I run RPBE calculations in VASP 6.6.1 for 16 crystals that contain strontium, and the table shows the resulting minimum direct gaps. I relaxed the crystal structures beforehand with PBEsol, a different method from the one behind these values. I include the mean atomic mass for comparison, but it comes straight from the formula, not from the calculations.

| crystal | structure | mean atomic mass (u) | minimum direct gap (eV) |
|---|---|---|---|
| BaSrP4O12 | P2/m | 30 | 5.577 |
| Sr2MgB2S6 | C2/m | 38 | 1.819 |
| BaSrAs4O12 | P2/m | 40 | 3.647 |
| BaSrTi2O6 | P4/mmm | 42 | 2.064 |
| Sr2TiSnO6 | Fm-3m | 44 | 3.224 |
| Sr2TiSnO6 | I4/m | 44 | 3.121 |
| BaSrNb4O12 | P2/m | 44 | 3.751 |
| Sr2HfTiO6 | I4/m | 50 | 2.851 |
| BaSrSb4O12 | P2/m | 50 | 3.271 |
| BaSrHfTiO6 | F-43m | 55 | 2.518 |
| Ba3SrNb2O9 | P6_3/mmc | 55 | 3.538 |
| Sr2HfSnO6 | I4/m | 57 | 4.388 |
| BaSrBi4O12 | P2/m | 70 | 1.574 |
| CsSrBr3 | Pnma | 92 | 5.082 |
| SrInAs | P3m1 | 92 | 0.800 |
| RbSrI3 | Pnma | 111 | 3.797 |

Here the mean atomic mass and the minimum direct gap seem unrelated, at least in any way the table makes clear. With one element going down a group (BaSrP4O12 5.577 eV, BaSrAs4O12 3.647 eV, BaSrSb4O12 3.271 eV, BaSrBi4O12 1.574 eV), the minimum direct gap falls step by step. BaSrNb4O12 and RbSrI3 have nearly the same minimum direct gap, 3.751 eV and 3.797 eV, but their mean atomic mass differs clearly: 44 u against 111 u. The minimum direct gap ranges from 0.800 eV for SrInAs up to 5.577 eV for BaSrP4O12.